We calculated elastic constant C13, maximum zone-centre phonon frequency without LO shift and density of states near the Fermi level for 9 crystals that contain lithium. The method was r2SCAN, and the program was the unnamed code.

```
crystal            C13 (GPa)  max. phonon at Γ, no LO shift (cm⁻¹)  DOS within 0.2 eV of the Fermi level (states/eV per atom)
LiIn2TlC2 (P-6m2)      20.32                                1409.8                                                       0.25
LiAgB2C2 (P-3m1)       32.41                                1123.2                                                       0.05
LiAuB2C2 (P-3m1)        8.08                                 786.2                                                       0.24
Li5Zr2 (R-3m)          12.32                                 402.2                                                       0.65
LiHf2 (I4/mmm)         41.27                                 379.3                                                       0.52
LiMgSb (P4/nmm)        21.40                                 359.9                                                       0.13
LiMgBi (P4/nmm)        19.30                                 332.5                                                       0.16
Li2MgBi (P4/mmm)        9.07                                 324.2                                                       0.21
LiPt5 (P6/mmm)        129.41                                 247.2                                                       0.63
```

LiPt5 has the highest elastic constant C13 in the table, at 129.41 GPa. LiAuB2C2 has the lowest, at 8.08 GPa. In these data, the maximum zone-centre phonon frequency without LO shift does not follow the elastic constant C13 in any clear way.